For 10 crystals that contain tungsten, the volume per atom and density below were calculated with r2SCAN+rVV10 in VASP. The column for mean atomic mass is derived from the formula alone.

```
crystal           volume per atom (Å³)  mean atomic mass (u)  density (g/cm³)
NbReWMoS8 (Pmm2)                 18.09                 67.95              6.2
W3Mo5N8 (Cm)                     10.11                 71.46             11.7
NbW3S8 (Pmm2)                    18.40                 75.08              6.8
TiWC (R3m)                       12.54                 81.24             10.8
TaW3S8 (Cm)                      18.28                 82.41              7.5
TaW2N3 (P-6m2)                   10.34                 98.44             15.8
WMoSe4 (P3m1)                    20.43                 99.28              8.1
ZrWTeSe3 (P3m1)                  24.07                106.60              7.4
TiW (Cmmm)                       15.84                115.85             12.1
AgW (CsCl type)                  16.22                145.86             14.9
```

ZrWTeSe3 has the largest volume per atom in the table (24.07 Å³), and W3Mo5N8 has the smallest (10.11 Å³). Where the volume per atom is larger, the density is mostly lower.

WMoSe4 runs against this: its volume per atom is larger than that of NbReWMoS8 (20.43 Å³ against 18.09 Å³), but its density is higher (8.1 g/cm³ against 6.2 g/cm³). Since density is mean atomic mass over volume per atom, WMoSe4 is denser than NbReWMoS8 as long as its heavier atoms (99.28 u against 67.95 u) outweigh its larger volume per atom, which is the case here.